For 9 crystals of space group Imm2 that contain antimony, the shear modulus and lattice parameter a were calculated with MACE-MPA-0+D3(BJ) using MACE. The values are given below. No calculation is needed for the mean atomic mass, which is fixed by the formula of each crystal.

```
crystal,shear modulus (GPa),a (Å),mean atomic mass (u)
Al2BSbAs2,32.6,3.8557,56
Al3SbAs2,31.3,4.0971,59
Al2GaSbAs2,31.3,4.1081,66
AlGa2SbAs2,29.2,4.1097,73
Al2InSbAs2,25.1,4.1726,73
In5SbAs2P2,21.2,4.3139,91
GaIn4SbAs4,21.4,4.3228,95
In5Sb2As2P,18.4,4.4208,100
TaNbSb2,78.1,3.6786,129
```

A larger lattice parameter a mostly goes together with a lower shear modulus in this table. An exception is found for GaIn4SbAs4 and In5SbAs2P2: GaIn4SbAs4 has the larger lattice parameter a of the two (4.3228 Å against 4.3139 Å), yet its shear modulus is higher (21.4 GPa against 21.2 GPa).